### Worked example: defect formation energy and density of states near the Fermi level of point defects in crystals that contain germanium

Using GPAW 26.7.0 with PBEsol, defect formation energy and density of states near the Fermi level were computed for 18 point defects in crystals that contain germanium, and these values make up the table below.

<table>
<tr><th>crystal</th><th>crystal structure</th><th>defect</th><th>defect formation energy (eV)</th><th>DOS within 0.4 eV of the Fermi level (states/eV per atom)</th></tr>
<tr><td>TiSiGe</td><td>P2/c</td><td>Si vacancy, cell of 23 atoms</td><td>2.40</td><td>0.525</td></tr>
<tr><td>Ca2Pd3Ge</td><td>R-3m</td><td>Ca-on-Ge antisite, cell of 24 atoms</td><td>2.55</td><td>0.444</td></tr>
<tr><td>ScTaGe2Te2</td><td>P4mm</td><td>Te interstitial, cell of 25 atoms</td><td>6.14</td><td>0.399</td></tr>
<tr><td>HfTa2Ge6</td><td>C222</td><td>Ge vacancy (next to 5 Ge, 3 Hf and 2 Ta), cell of 35 atoms</td><td>2.08</td><td>0.334</td></tr>
<tr><td>Ni4SiGe3</td><td>Pm</td><td>Ni vacancy (site 4 of 4), cell of 31 atoms</td><td>1.33</td><td>0.313</td></tr>
<tr><td>W2Si3Ge</td><td>Pm</td><td>Si-on-W antisite (next to 2 Ge and 8 Si), cell of 24 atoms</td><td>4.37</td><td>0.303</td></tr>
<tr><td>NbMoGe4</td><td>Pmc2_1</td><td>Nb interstitial, cell of 25 atoms</td><td>3.60</td><td>0.282</td></tr>
<tr><td>W3MoSi7Ge</td><td>Pmm2</td><td>Ge-on-W antisite (next to 1 Ge and 9 Si), cell of 24 atoms</td><td>4.97</td><td>0.281</td></tr>
<tr><td>Pt4Si3Ge</td><td>Pmn2_1</td><td>Ge vacancy, cell of 31 atoms</td><td>0.72</td><td>0.238</td></tr>
<tr><td>Si3GeSn</td><td>R3m</td><td>Ge vacancy (site 1 of 2), cell of 29 atoms</td><td>3.31</td><td>0.216</td></tr>
<tr><td>Si2GeC</td><td>P3m1</td><td>F interstitial, cell of 37 atoms</td><td>−2.63</td><td>0.192</td></tr>
<tr><td>Ge2PbC3</td><td>P3m1</td><td>Ge vacancy (site 1 of 2), cell of 23 atoms</td><td>0.90</td><td>0.156</td></tr>
<tr><td>Si3Ge2C</td><td>I-4m2</td><td>C-on-Si antisite (next to 4 Ge), cell of 30 atoms</td><td>1.02</td><td>0.137</td></tr>
<tr><td>Si3Ge2SnC2</td><td>R3m</td><td>O interstitial, cell of 33 atoms</td><td>−2.94</td><td>0.111</td></tr>
<tr><td>Si4Ge3C</td><td>P-43m</td><td>Ge-on-C antisite, cell of 64 atoms</td><td>−1.46</td><td>0.098</td></tr>
<tr><td>Si2GeSn</td><td>P3m1</td><td>Sn-on-Ge antisite, cell of 36 atoms</td><td>0.10</td><td>0.085</td></tr>
<tr><td>Si4GeC</td><td>Imm2</td><td>C-on-Si antisite (next to 1 C), cell of 30 atoms</td><td>1.41</td><td>0.053</td></tr>
<tr><td>Ge</td><td>diamond</td><td>O interstitial, cell of 33 atoms</td><td>−1.28</td><td>0.031</td></tr>
</table>

- At the top of the range stands the Te interstitial in ScTaGe2Te2, with a defect formation energy of 6.14 eV. At the bottom stands the O interstitial in Si3Ge2SnC2, with −2.94 eV.
- As a rule, though not without exceptions, a higher defect formation energy goes together with a higher density of states near the Fermi level in this table.
- Against the tendency, the C-on-Si antisite in Si4GeC combines a higher defect formation energy than the F interstitial in Si2GeC (1.41 eV against −2.63 eV) with a density of states near the Fermi level that is lower (0.053 states/eV per atom against 0.192 states/eV per atom).
- Likewise, compare the Ge-on-W antisite in W3MoSi7Ge with the Si vacancy in TiSiGe. The defect formation energy of the Ge-on-W antisite in W3MoSi7Ge is higher (4.97 eV versus 2.40 eV), and still its density of states near the Fermi level of 0.281 states/eV per atom is lower than that of the Si vacancy in TiSiGe, which is 0.525 states/eV per atom.
- Splitting the table helps. For the 6 crystals that contain carbon, the mean defect formation energy is −0.62 eV, and for the remaining ones it is 2.52 eV.

All defects here are neutral. Their energies refer to atoms exchanged with the pure elements.